Films with (11-20) faces and their ionisation energy and mean nearest-neighbour distance

For 8 films with (11-20) faces, the table gives ionisation energy and mean nearest-neighbour distance. The values come from r2SCAN calculations run in VASP.

| crystal | crystal structure | film | ionisation energy (eV) | mean nearest-neighbour distance (Å) |
|---|---|---|---|---|
| Al2GaN3(11-20) | P-3m1 | 7.3 Å | 4.713 | 1.9620 |
| Ga2In3Sb2As3(11-20) | R3m | 6.5 Å | 5.024 | 2.5862 |
| Al3BiSbAs(11-20) | P3m1 | 4.3 Å | 5.353 | 2.5320 |
| ZnCdHgTe3(11-20) | P3m1 | 9.0 Å | 5.399 | 2.7006 |
| GaInTe2(11-20) | R-3m | 4.3 Å | 5.495 | 2.8721 |
| InP(11-20) | wurtzite | 8.4 Å | 5.613 | 2.5166 |
| NaCNO(11-20) | R3m | 8.6 Å | 6.376 | 1.4872 |
| ScInO3(11-20) | R3c | 5.4 Å | 6.726 | 2.0376 |

Ionisation energy ranges from 4.713 eV for Al2GaN3(11-20) up to 6.726 eV for ScInO3(11-20). Sorting the table by mean nearest-neighbour distance leaves the ionisation energy without any clear pattern. The 3 crystals that contain gallium have a mean ionisation energy of 5.077 eV, the others one of 5.893 eV.